**Table of mean nearest-neighbour distance and surface energy for films that contain strontium**

For 10 films that contain strontium, the table gives the mean nearest-neighbour distance and surface energy as calculated with MACE-MPA-0 in MACE 0.3.16.

```json
[
  {"crystal": "BaSrBi(010)", "crystal structure": "Imm2", "film": "10.4 Å", "mean nearest-neighbour distance (Å)": 3.499, "surface energy (J/m²)": 0.317},
  {"crystal": "BaSrPt2Sb6(110)", "crystal structure": "Amm2", "film": "10.6 Å", "mean nearest-neighbour distance (Å)": 2.812, "surface energy (J/m²)": 0.244},
  {"crystal": "SrAl4(100)", "crystal structure": "I4/mmm", "film": "6.7 Å", "mean nearest-neighbour distance (Å)": 2.806, "surface energy (J/m²)": 0.852},
  {"crystal": "Ba2SrSi6(010)", "crystal structure": "C2/m", "film": "6.0 Å", "mean nearest-neighbour distance (Å)": 2.689, "surface energy (J/m²)": 0.567},
  {"crystal": "SrZn2SbAs(11-20)", "crystal structure": "P3m1", "film": "4.3 Å", "mean nearest-neighbour distance (Å)": 2.680, "surface energy (J/m²)": 0.459},
  {"crystal": "SrSnP(100)", "crystal structure": "P4/nmm", "film": "4.3 Å", "mean nearest-neighbour distance (Å)": 2.621, "surface energy (J/m²)": 0.603},
  {"crystal": "SrSi2(110)", "crystal structure": "I4_1/amd", "film": "7.8 Å", "mean nearest-neighbour distance (Å)": 2.601, "surface energy (J/m²)": 0.682},
  {"crystal": "SrCuPbO3(100)", "crystal structure": "Imm2", "film": "3.5 Å", "mean nearest-neighbour distance (Å)": 2.070, "surface energy (J/m²)": 0.349},
  {"crystal": "Sr2ZrTiO6(100)", "crystal structure": "I4/m", "film": "11.4 Å", "mean nearest-neighbour distance (Å)": 2.069, "surface energy (J/m²)": 0.898},
  {"crystal": "Sr2CoReO6(100)", "crystal structure": "I4/m", "film": "11.2 Å", "mean nearest-neighbour distance (Å)": 2.007, "surface energy (J/m²)": 0.893}
]
```

The table places BaSrBi(010) at one end of the mean nearest-neighbour distance range, with 3.499 Å, and Sr2CoReO6(100) at the other, with 2.007 Å. In most cases, a higher surface energy goes together with a smaller mean nearest-neighbour distance. Compare SrAl4(100) with SrCuPbO3(100): SrAl4(100) has the higher surface energy, 0.852 J/m² against 0.349 J/m², while its mean nearest-neighbour distance of 2.806 Å is larger than the 2.070 Å of SrCuPbO3(100).